# Calculated density of states near the Fermi level and defect formation energy of point defects in crystals that contain tungsten

This brief records the density of states near the Fermi level and defect formation energy calculated for 14 point defects in crystals that contain tungsten. All values came from r2SCAN calculations run in VASP 6.6.1.

```
crystal     crystal structure                                                                  defect  DOS within 0.4 eV of the Fermi level (states/eV per atom)  defect formation energy (eV)
Ta8W                   I4/mmm                              Ta vacancy (8-fold site), cell of 26 atoms                                                      1.136                          3.08
Ta2W                   P4/mmm                       W-on-Ta antisite (next to 8 Ta), cell of 24 atoms                                                      0.842                         -0.20
TaNbW2                   Pmmm                                            Nb vacancy, cell of 31 atoms                                                      0.706                          3.79
ZrW2              cubic Laves                                             W vacancy, cell of 23 atoms                                                      0.696                          4.47
WMo3                   P4/mmm                       W-on-Mo antisite (next to 8 Mo), cell of 32 atoms                                                      0.558                         -0.01
WMo                      C2/m               W-on-Mo antisite (next to 4 Mo and 4 W), cell of 24 atoms                                                      0.509                          0.00
W                         bcc                                        B interstitial, cell of 33 atoms                                                      0.441                          2.39
Hf3Al2WC2                P3m1                              Hf vacancy (site 2 of 3), cell of 31 atoms                                                      0.434                          5.83
W2C                     P-31m                                        W interstitial, cell of 28 atoms                                                      0.431                          6.85
Ti3WSi8                  Amm2                        W-on-Ti antisite (site 2 of 2), cell of 36 atoms                                                      0.377                          2.15
TaW2Si6                  C2/m                     Si vacancy (next to 5 Si and 5 W), cell of 26 atoms                                                      0.308                          2.75
TiWSi3C5                 P3m1                              Si vacancy (site 3 of 3), cell of 39 atoms                                                      0.268                          5.00
W2MoC3                  P-6m2                                      W-on-Mo antisite, cell of 24 atoms                                                      0.157                         -0.02
W2MoSi4Ge2               Fmm2  Ge-on-Si antisite (next to 1 Ge, 3 Mo, 4 Si and 2 W), cell of 27 atoms                                                      0.134                          0.62
```

In this set, the defect formation energy did not follow the density of states near the Fermi level in any clear way. Only neutral defects were considered, and the pure elements served as the reservoirs for exchanged atoms.